The following table contains the maximum shift of a host atom, outward shift of the neighbours and gap between filled and empty levels of 8 iron vacancies. All values are calculated, using PBE in VASP.

\begin{tabular}{lrrrrr}
\hline
crystal & crystal structure & defect & max. shift of a host atom (Å) & mean outward shift of neighbours (Å) & gap between filled and empty levels (eV) \\
\hline
FeHO2 & Pnma & Fe vacancy, cell of 31 atoms & 0.40 & 0.2 & 0.000 \\
ScFeO3 & R3c & Fe vacancy, cell of 39 atoms & 0.27 & 0.2 & 0.534 \\
FeSi & P2\_13 & Fe vacancy, cell of 31 atoms & 0.22 & 0.0 & 0.016 \\
TiFeO3 & R3c & Fe vacancy, cell of 39 atoms & 0.19 & 0.1 & 0.000 \\
FeP2 & Pnnm & Fe vacancy, cell of 23 atoms & 0.15 & -0.1 & 0.135 \\
FeSbAs & Pmn2\_1 & Fe vacancy, cell of 23 atoms & 0.14 & 0.0 & 0.000 \\
FeAs2 & Pnnm & Fe vacancy, cell of 23 atoms & 0.10 & 0.0 & 0.041 \\
Fe2NiPdSb12 & P-1 & Fe vacancy (site 2 of 2), cell of 31 atoms & 0.09 & 0.0 & 0.000 \\
\hline
\end{tabular}

The gap between filled and empty levels and the maximum shift of a host atom do not appear to be related in any clear way here.